Listed here are the ionisation energy, electron affinity and minimum direct gap of 8 films that contain phosphorus, as obtained from HSE03 calculations run in VASP. Structural relaxation was done beforehand, with r2SCAN.

```
crystal            crystal structure    film  ionisation energy (eV)  electron affinity (eV)  minimum direct gap (eV)
AlP(110)                 zinc blende  17.4 Å                   6.059                    4.36                    2.099
In5Sb3P2(100)                   Imm2   8.9 Å                   5.114                    3.68                    1.435
AlGaPN(11-20)                   P3m1   3.5 Å                   6.082                    2.85                    3.266
Al3GaInP5(11-20)                 R3m   7.8 Å                   5.903                    4.01                    2.132
AlSiP3(001)                     Pnma   6.1 Å                   5.442                    3.77                    1.909
AlGaIn3P5(11-20)                 R3m   6.1 Å                   5.698                    4.58                    1.222
Ga5Sb2As2P(11-20)                R3m   6.2 Å                   5.225                    4.59                    0.744
Cd2PCl(11-20)                   P3m1   8.6 Å                   5.604                    4.14                    1.461
```

There is a tendency for the ionisation energy to be higher when the minimum direct gap is larger. Compare AlSiP3(001) with AlGaIn3P5(11-20). The minimum direct gap of AlSiP3(001) is larger (1.909 eV against 1.222 eV), while its ionisation energy is lower (5.442 eV against 5.698 eV), contrary to the tendency. Of the crystals in the table, AlGaPN(11-20) has the largest minimum direct gap (3.266 eV) and Ga5Sb2As2P(11-20) the smallest (0.744 eV).